Crystals of space group P3m1: effective electron mass, volume per atom and effective hole mass

The table below lists the effective electron mass, volume per atom and effective hole mass of 10 crystals of space group P3m1, which we calculate with SCAN in GPAW.

```
crystal  electron mass (mₑ)  volume per atom (Å³)  hole mass (mₑ)
Si3Ge                  0.28                 20.65            0.22
Cd2TeS                 0.10                 29.62            0.22
GaInN2                 0.08                 13.52            0.23
Al2SbAs                0.13                 25.89            0.25
Zn2TeSe                0.12                 25.21            0.26
Zn2TeS                 0.17                 23.58            0.28
Al3AsP2                0.32                 21.23            0.33
InBN2                  0.20                 10.42            0.42
GaAlN2                 0.24                 11.06            0.68
AlBN2                  0.49                  8.20            0.78
```

Of all crystals in the table, Cd2TeS has the largest volume per atom (29.62 Å³) and AlBN2 the smallest (8.20 Å³). As a rule, where the volume per atom is larger, the effective hole mass is smaller. The tendency does not hold for Zn2TeSe and Si3Ge. With 25.21 Å³ against 20.65 Å³, Zn2TeSe has the larger volume per atom, yet its effective hole mass (0.26 mₑ) is larger than that of Si3Ge (0.22 mₑ). The tendency also fails for Zn2TeS and GaInN2. Zn2TeS reaches a larger volume per atom than GaInN2, 23.58 Å³ against 13.52 Å³, and still ends up with a larger effective hole mass: 0.28 mₑ compared with 0.23 mₑ. Averaging the volume per atom gives 10.80 Å³ over the 4 crystals that contain nitrogen and 24.36 Å³ over the others.